For 7 crystals that contain silicon, the band gaps were calculated at the HSE03 level using the unnamed code. The results are collected in the following table. Structural relaxation was carried out separately, with PBE, prior to these calculations. The mean atomic mass column is derived from the formula of each crystal, not calculated.

```
crystal	structure	band gap (eV)	mean atomic mass (u)
ZrSiO4	F-43m	6.11	31
SiGeO4	Cmmm	4.41	27
ZrSi3O8	P2/m	2.64	25
ZnSiO3	Cm	2.19	28
Zr3Si3N8	Imm2	1.87	34
BaNa2Si4	Ima2	1.37	42
ZnCdSiS4	Imma	1.34	48
```

Reading down the band gap column, the largest value is that of ZrSiO4, 6.11 eV, and the smallest value is that of ZnCdSiS4, 1.34 eV. A higher mean atomic mass mostly goes with a smaller band gap in this table.

Compare ZrSiO4 and ZrSi3O8: the mean atomic mass is 31 u for ZrSiO4 and 25 u for ZrSi3O8, so ZrSiO4 has the higher mean atomic mass. Its band gap, however, is larger: 6.11 eV against 2.64 eV. Split the table into the 4 crystals that contain oxygen and the rest. The mean band gap is 3.84 eV for the first group and 1.53 eV for the second.